The table lists surface energy, electron affinity and ionisation energy for 11 films with (010) faces that contain selenium, calculated at the PBEsol level with SIESTA.

```
crystal          crystal structure    film  surface energy (J/m²)  electron affinity (eV)  ionisation energy (eV)
RuTeSe(010)                 Pmn2_1  18.5 Å                  1.266                     4.5                   4.513
PdSeS(010)              P2_12_12_1   8.6 Å                  0.651                     4.7                   4.869
Cu2GeSe3(010)                   Cc  17.6 Å                  0.454                     4.8                   4.918
OsSe2(010)                    Pnnm  11.9 Å                  1.410                     4.9                   4.930
HfPt2TeSe5(010)                 Cm   3.8 Å                  0.636                     4.8                   5.336
Ga2Se3(010)                     Cc   5.8 Å                  0.416                     4.1                   5.464
GaAgSeS(010)                    Cc   8.2 Å                  0.416                     4.1                   5.697
Mg2ZnHgSe4(010)                 Cm  10.5 Å                  0.409                     4.0                   5.858
TaSeN(010)                  P2_1/c   8.6 Å                  0.908                     5.9                   5.944
Mg3Se2S(010)                Cmc2_1  10.8 Å                  0.547                     3.4                   6.213
SiSe2O6(010)                P2_1/c   6.5 Å                  1.014                     5.1                   7.351
```

Sorting by ionisation energy does not bring the surface energies into any clear order. Similar ionisation energies (4.918 eV for Cu2GeSe3(010), 4.930 eV for OsSe2(010)) come here with clearly different surface energies, 0.454 J/m² and 1.410 J/m². Among these crystals, the highest ionisation energy belongs to SiSe2O6(010) and the lowest ionisation energy to RuTeSe(010).